Calculated density and maximum atomic spin moment of crystals that contain oxygen

Below are 16 crystals that contain oxygen. The density and maximum atomic spin moment in the table come from PBEsol calculations run in VASP 6.6.1.

```
crystal                    density (g/cm³)  max. spin moment of an atom (μB)
SrZrRu2O6 (Fm-3m)                      6.8                              0.52
KZr2TiO6 (P4/mmm)                      4.6                              1.01
VFeO4 (Cmmm)                           5.2                              1.41
BaMgIrO4 (I4mm)                        7.6                              0.53
GdGaO3 (cubic perovskite)              8.3                              6.78
NbVO4 (Pc)                             5.3                              1.62
GaFeSb2O6 (R3)                         6.2                              3.92
La2VCuO6 (P4/mmm)                      7.0                              0.63
Ba2ZrVO6 (P4/mmm)                      6.4                              0.91
Ca3Mn2O7 (Cmc2_1)                      4.3                              2.63
KLaNbRuO6 (F-43m)                      6.3                              0.46
Pr2AuO4 (I4/mmm)                       9.2                              1.81
FeCuP2O7 (C2)                          4.1                              3.91
NaCrO2 (C2/m)                          4.4                              2.68
NbVMn2O6 (R3)                          5.4                              4.30
Ba2LuRuO6 (Fm-3m)                      7.7                              1.83
```

Sorting by density does not put the maximum atomic spin moment in any recognizable order. Pr2AuO4 has the highest density in the table at 9.2 g/cm³, and FeCuP2O7 the lowest density at 4.1 g/cm³.